# Calculated formation energy, density of states near the Fermi level and volume per atom of crystals of space group P-6m2 that contain carbon

Below are calculated values for 8 crystals of space group P-6m2 that contain carbon. The table gives the formation energy, density of states near the Fermi level and volume per atom, computed with PBE in VASP. The mean atomic mass is not a result of the calculations. It follows from the formula.

| crystal | mean atomic mass (u) | formation energy (eV/atom) | DOS within 0.2 eV of the Fermi level (states/eV per atom) | volume per atom (Å³) |
|---|---|---|---|---|
| Ag6TeC | 98.35 | 0.665 | 0.3 | 19.760 |
| Hf4AlGeC2 | 104.70 | −0.797 | 0.4 | 16.343 |
| YNb3C3 | 57.67 | 0.097 | 0.7 | 16.296 |
| Ti4AlCdC2 | 44.36 | −0.660 | 0.5 | 14.572 |
| Cu6TeC | 65.11 | 0.612 | 0.2 | 14.556 |
| Ti4ZnSnC2 | 49.95 | −0.673 | 0.5 | 14.502 |
| Li6CS | 10.71 | −0.296 | 0.1 | 12.241 |
| ZnBC | 29.40 | 0.273 | 0.3 | 10.832 |

In general, a higher mean atomic mass goes with a larger volume per atom. Hf4AlGeC2 and Ag6TeC go against this. Hf4AlGeC2 has a higher mean atomic mass (104.70 u against 98.35 u), yet its volume per atom is smaller (16.343 Å³ against 19.760 Å³). The volume per atom is largest for Ag6TeC (19.760 Å³) and smallest for ZnBC (10.832 Å³).